### Crystals that contain gallium: Poisson's ratio, formation energy, longitudinal speed of sound and transverse speed of sound

The table lists Poisson's ratio, formation energy, longitudinal speed of sound and transverse speed of sound for 19 crystals that contain gallium. All values were calculated with MACE-MPA-0 in MACE.

\begin{tabular}{lrrrrr}
\hline
crystal & structure & Poisson's ratio & formation energy (eV/atom) & longitudinal speed of sound (km/s) & transverse speed of sound (km/s) \\
\hline
ScAlGaN3 & P3m1 & 0.285 & -1.0418 & 8.6 & 4.705 \\
YAl4Ga3N8 & Cm & 0.300 & -1.0270 & 7.6 & 4.077 \\
AlGa4InN6 & Cm & 0.248 & -0.5679 & 7.0 & 4.036 \\
ScAlGa2O6 & P1 & 0.318 & -2.6666 & 6.9 & 3.592 \\
Ga3In2N5 & R-3m & 0.283 & 0.1198 & 6.4 & 3.525 \\
Li2Ga2SiGe3O12 & P1 & 0.329 & -2.1129 & 5.9 & 2.969 \\
Lu2GaInO6 & P-6m2 & 0.315 & -2.8370 & 5.6 & 2.891 \\
AlGa8Ni6 & R-3 & 0.273 & -0.4345 & 5.4 & 3.030 \\
Al2Ga4As5P & P3m1 & 0.299 & -0.4088 & 5.3 & 2.834 \\
GaIn3Cu4O8 & P2/m & 0.358 & -1.3031 & 5.3 & 2.478 \\
GaIn6P7 & R3 & 0.311 & -0.2526 & 5.0 & 2.594 \\
ScHfAlGa & Imma & 0.242 & -0.4235 & 4.9 & 2.837 \\
Zn2GaAgS4 & Aem2 & 0.334 & -0.6426 & 4.8 & 2.385 \\
Ga2B2Sb3As & Pm & 0.293 & 0.1734 & 4.5 & 2.446 \\
LaGa2 & P6/mmm & 0.190 & -0.7212 & 4.5 & 2.775 \\
ScTaGa2Ag2 & Pmc2\_1 & 0.350 & -0.1691 & 4.3 & 2.082 \\
GaTlP2 & R3m & 0.336 & -0.0722 & 4.1 & 2.048 \\
Ga3InSb4 & P-43m & 0.290 & -0.1431 & 3.8 & 2.072 \\
GaInTeSe & C2 & 0.203 & -0.3714 & 2.2 & 1.352 \\
\hline
\end{tabular}

The transverse speed of sound does not follow the Poisson's ratio in any clear way here. The mean Poisson's ratio is 0.330 for the 4 crystals that contain oxygen and 0.282 for all others.